Band gaps for a set of crystals of space group P6_3/mmc that contain oxygen

Calculations with HSE03 in the unnamed code were carried out for 8 crystals of space group P6_3/mmc that contain oxygen, and the resulting band gaps are tabulated below. Before the values were computed, the structures were relaxed with PBE. The mean atomic mass is not a result of the calculations but follows directly from the chemical formula.

```
crystal    mean atomic mass (u)  band gap (eV)
NiAgO2                     49.6            0.0
MnAgO2                     48.7            0.0
AgBiO2                     87.2            1.5
GaAgO2                     52.4            1.7
Zn4GaInO7                  42.9            2.4
CoAgO2                     49.7            2.5
ScAgO2                     46.2            3.3
YAgO2                      57.2            3.6
```

If the crystals are sorted by band gap, the values of mean atomic mass show no recognisable trend.